The table lists the ionisation energy, electron affinity and band gap of 8 single layers, which I calculated with LDA in CP2K. I used structures that had been relaxed beforehand with PBEsol.

<table>
<tr><th>crystal</th><th>ionisation energy (eV)</th><th>electron affinity (eV)</th><th>band gap (eV)</th></tr>
<tr><td>MgGeBr5Cl</td><td>7.5</td><td>5.827</td><td>1.650</td></tr>
<tr><td>CaGeBr5Cl</td><td>7.5</td><td>5.783</td><td>1.672</td></tr>
<tr><td>ZnGeBr5Cl</td><td>7.2</td><td>5.650</td><td>1.518</td></tr>
<tr><td>MoS3</td><td>6.1</td><td>5.566</td><td>0.522</td></tr>
<tr><td>Sb2Se3</td><td>5.3</td><td>4.554</td><td>0.720</td></tr>
<tr><td>MnGeP2Se6</td><td>5.1</td><td>4.532</td><td>0.599</td></tr>
<tr><td>GaTe</td><td>5.5</td><td>4.030</td><td>1.454</td></tr>
<tr><td>MgMnH4O4</td><td>1.4</td><td>0.457</td><td>0.932</td></tr>
</table>

At the top of the range in band gap is CaGeBr5Cl with 1.672 eV, at the bottom MoS3 with 0.522 eV. Most crystals with a larger band gap also have a higher ionisation energy.

Compared with MoS3, MgMnH4O4 has a larger band gap (0.932 eV against 0.522 eV) and still an ionisation energy that is lower (1.4 eV against 6.1 eV). Split by whether they contain chlorine, the crystals give mean band gaps of 1.613 eV (the 3 that do) and 0.845 eV (the rest).